We calculated the band gap, formation energy and mean nearest-neighbour distance for 7 crystals of space group P4_32_12 and collected the results in the table below. The method was PBEsol, and the program was GPAW. Unlike the other columns, the mean atomic mass needed no calculation. We worked it out from the formula.

| crystal | mean atomic mass (u) | band gap (eV) | formation energy (eV/atom) | mean nearest-neighbour distance (Å) |
|---|---|---|---|---|
| HgP2 | 87.51 | 1.14 | -0.0121 | 2.286 |
| CdP2 | 58.12 | 1.39 | -0.1240 | 2.290 |
| ZnP2 | 42.44 | 1.32 | -0.2455 | 2.229 |
| Ba3Si2 | 93.63 | 0.37 | -0.4119 | 2.986 |
| Ba3Ge2 | 111.45 | 0.37 | -0.5670 | 3.058 |
| Ba3Pb2 | 165.28 | 0.24 | -0.6100 | 3.373 |
| Ba3Sn2 | 129.88 | 0.41 | -0.6955 | 3.288 |

As a rule, a larger band gap went along with a lower mean atomic mass in this table. The rule was a tendency, and it had exceptions. The trend breaks for Ba3Sn2 and Ba3Si2. Although the band gap of Ba3Sn2 is larger (0.41 eV, compared with 0.37 eV for Ba3Si2), the mean atomic mass of Ba3Sn2 is higher (129.88 u, compared with 93.63 u). Of all the crystals, CdP2 had the largest band gap (1.39 eV), while Ba3Pb2 had the smallest (0.24 eV). We then looked at a series in which one element moved down its group while the rest stayed the same: Ba3Si2 0.37 eV, Ba3Ge2 0.37 eV, Ba3Sn2 0.41 eV, Ba3Pb2 0.24 eV. Here the band gap went up at some steps and down at others. The 3 crystals that contain phosphorus had a mean band gap of 1.28 eV. For the other crystals the mean was 0.35 eV.